**On the maximum shift of a host atom, density of states near the Fermi level and outward shift of the neighbours of point defects in crystals that contain palladium**

The following table lists 13 point defects in crystals that contain palladium together with their maximum shift of a host atom, density of states near the Fermi level and outward shift of the neighbours, values that were obtained from PBEsol calculations carried out in VASP 6.6.1.

<table>
<tr><th>crystal</th><th>crystal structure</th><th>defect</th><th>max. shift of a host atom (Å)</th><th>DOS within 0.4 eV of the Fermi level (states/eV per atom)</th><th>mean outward shift of neighbours (Å)</th></tr>
<tr><td>FePd</td><td>R-3m</td><td>Fe-on-Pd antisite, cell of 32 atoms</td><td>0.044</td><td>0.942</td><td>-0.032</td></tr>
<tr><td>CdPd5As</td><td>P4/mmm</td><td>Pd-on-As antisite, cell of 28 atoms</td><td>0.083</td><td>0.610</td><td>0.083</td></tr>
<tr><td>PdS</td><td>NiAs type</td><td>Pd vacancy, +2% biaxial strain in the (0001) plane, cell of 35 atoms</td><td>0.152</td><td>0.602</td><td>-0.018</td></tr>
<tr><td>PdTe</td><td>NiAs type</td><td>Pd vacancy, cell of 31 atoms</td><td>0.108</td><td>0.514</td><td>-0.023</td></tr>
<tr><td>PdPb2</td><td>I4/mcm</td><td>Pb vacancy, cell of 23 atoms</td><td>0.232</td><td>0.475</td><td>-0.032</td></tr>
<tr><td>SrPd2</td><td>cubic Laves</td><td>Sr vacancy, cell of 23 atoms</td><td>0.433</td><td>0.435</td><td>-0.061</td></tr>
<tr><td>PdPtSi</td><td>I-4m2</td><td>Si-on-Pt antisite, +3% biaxial strain in the (001) plane, cell of 24 atoms</td><td>0.083</td><td>0.428</td><td>-0.001</td></tr>
<tr><td>La2CuPdSb4</td><td>P-4m2</td><td>Sb-on-Cu antisite, cell of 32 atoms</td><td>0.386</td><td>0.408</td><td>0.321</td></tr>
<tr><td>Al3Pd5</td><td>Pbam</td><td>Pd vacancy (next to 5 Al and 7 Pd), cell of 31 atoms</td><td>0.144</td><td>0.325</td><td>-0.043</td></tr>
<tr><td>NiPdSi4</td><td>R-3m</td><td>Si-on-Pd antisite, cell of 24 atoms</td><td>0.028</td><td>0.318</td><td>0.009</td></tr>
<tr><td>Pd6Si2Ge</td><td>P-62m</td><td>Pd vacancy (4-fold site), cell of 26 atoms</td><td>0.304</td><td>0.234</td><td>-0.095</td></tr>
<tr><td>PdPtSi2</td><td>P2_1/m</td><td>Si vacancy (site 2 of 2), cell of 31 atoms</td><td>0.153</td><td>0.232</td><td>-0.009</td></tr>
<tr><td>PdPt3Si2</td><td>Amm2</td><td>Pd-on-Pt antisite (site 1 of 4), cell of 36 atoms</td><td>0.041</td><td>0.192</td><td>-0.013</td></tr>
</table>

In this table, the density of states near the Fermi level and the maximum shift of a host atom do not appear to be related in any clear way. The 5 crystals that contain silicon have a mean density of states near the Fermi level of 0.281 states/eV per atom, while the remaining ones have a mean of 0.539 states/eV per atom.